I calculated the minimum direct gaps for 10 crystals of space group P2/m with r2SCAN, using GPAW, and list the results below. The geometries come from a prior relaxation with PBEsol. The mean atomic mass needs no calculation. I derived it from the formula of each crystal.

| crystal | minimum direct gap (eV) | mean atomic mass (u) |
|---|---|---|
| Al2GaInN4 | 2.089 | 36.8 |
| YScGaInN4 | 0.631 | 46.8 |
| ScIn3Cu4O8 | 1.035 | 48.2 |
| Sc5InN6 | 0.918 | 35.3 |
| ScAlGaInN4 | 1.611 | 39.1 |
| Na3Co3GeO8 | 1.960 | 29.8 |
| GaIn3Cu4O8 | 0.750 | 49.8 |
| GaInB2N4 | 2.711 | 32.8 |
| ScAlCu2O4 | 2.325 | 32.9 |
| FeRuS4 | 1.529 | 47.5 |

On the whole, the mean atomic mass falls as the minimum direct gap rises, though not for every pair. ScIn3Cu4O8 and YScGaInN4 go against this: ScIn3Cu4O8 has the larger minimum direct gap of the two (1.035 eV against 0.631 eV), yet its mean atomic mass is higher (48.2 u against 46.8 u). GaInB2N4 has the largest minimum direct gap in the table, at 2.711 eV, and YScGaInN4 the smallest, at 0.631 eV.